# A survey of formation energy and mean nearest-neighbour distance in crystals of four elements

For 14 crystals of four elements, we collect here the formation energy and mean nearest-neighbour distance as calculated with r2SCAN using the unnamed code. Unlike the other columns, the mean atomic mass comes from the formula alone rather than from the calculations.

```
crystal,structure,formation energy (eV/atom),mean atomic mass (u),mean nearest-neighbour distance (Å)
LiPTeO6,Imma,-1.57,29.06,1.793
TiV2WO10,Pmn2_1,-2.49,35.26,1.735
Li2BiAsO6,P4/m,-1.24,39.38,1.966
Sr2TiSnO6,I4/m,-2.96,43.78,2.099
HfW2MoO8,P2/m,-2.35,64.18,1.974
AlWSeS3,Amm2,-0.60,64.33,2.340
NiRuSiGe,Pm,-0.44,65.12,2.364
ZrTa2Nb2N5,R3m,-1.22,70.90,2.199
Sn4TeSeS6,R3m,-0.44,72.81,2.623
AlTlAsP,R3m,-0.23,84.31,2.484
ZnGaAuSe3,Cm,-0.52,94.83,2.438
NaLuRhSb,P-43m,-0.51,105.66,2.851
Cd2Pb2Te3Se,Pmmm,-0.46,137.62,3.061
InAu2PdSb,P3m1,-0.15,147.39,2.765
```

The highest formation energy in the table belongs to InAu2PdSb (-0.15 eV/atom), and the lowest to Sr2TiSnO6 (-2.96 eV/atom). Looking down the table, the crystals with a larger mean nearest-neighbour distance mostly show a higher formation energy as well. Not every crystal follows this pattern. Compare Sr2TiSnO6 and LiPTeO6, whose mean nearest-neighbour distance values are 2.099 Å and 1.793 Å, respectively. Although the mean nearest-neighbour distance of Sr2TiSnO6 is larger, its formation energy (-2.96 eV/atom) is lower than that of LiPTeO6 (-1.57 eV/atom). We see a further exception when comparing NaLuRhSb with AlTlAsP. The mean nearest-neighbour distance is larger for NaLuRhSb than for AlTlAsP (2.851 Å and 2.484 Å), whereas the formation energy of NaLuRhSb, -0.51 eV/atom, is lower than the -0.23 eV/atom of AlTlAsP. The mean formation energy is -2.12 eV/atom among the 5 crystals that contain oxygen and -0.51 eV/atom among the rest.